Listed below are the effective electron mass and band gap of 9 crystals that contain rubidium. The numbers come from calculations with LDA as the method and FLEUR as the code. Structural relaxation was not part of these runs. It had been done before, with PBEsol. The mean atomic mass in the table is not a calculated result but follows directly from the formula. As is usual for LDA, the calculated band gaps are likely to be smaller than measured ones.

\begin{tabular}{lrrr}
\hline
crystal & mean atomic mass (u) & electron mass (mₑ) & band gap (eV) \\
\hline
Cs3RbF4 (Im-3m) & 70 & 0.403 & 5.936 \\
RbH (rock salt) & 43 & 0.443 & 2.494 \\
Rb2S (antifluorite) & 68 & 0.320 & 1.786 \\
RbScSe2 (R-3m) & 72 & 0.604 & 1.201 \\
Rb2KF3 (C2/c) & 45 & 0.478 & 5.509 \\
Cs3RbI4 (Im-3m) & 124 & 0.317 & 3.320 \\
RbLi3I4 (Pm-3m) & 77 & 0.307 & 3.219 \\
Rb2Se (antifluorite) & 83 & 0.293 & 1.615 \\
Rb2Te (antifluorite) & 100 & 0.279 & 1.714 \\
\hline
\end{tabular}

As a rule, where the effective electron mass is larger, the mean atomic mass is lower. The tendency does not hold for RbScSe2 compared with RbH. With 0.604 mₑ its effective electron mass is larger than the 0.443 mₑ of RbH, while its mean atomic mass of 72 u is higher than 43 u.

The effective electron mass spans from 0.279 mₑ for Rb2Te to 0.604 mₑ for RbScSe2. Rb2S and Cs3RbI4 have nearly the same effective electron mass, 0.320 mₑ and 0.317 mₑ, but clearly different mean atomic mass: 68 u against 124 u. For Rb2S 0.320 mₑ, Rb2Se 0.293 mₑ, Rb2Te 0.279 mₑ, each step down the group brings a decrease in effective electron mass.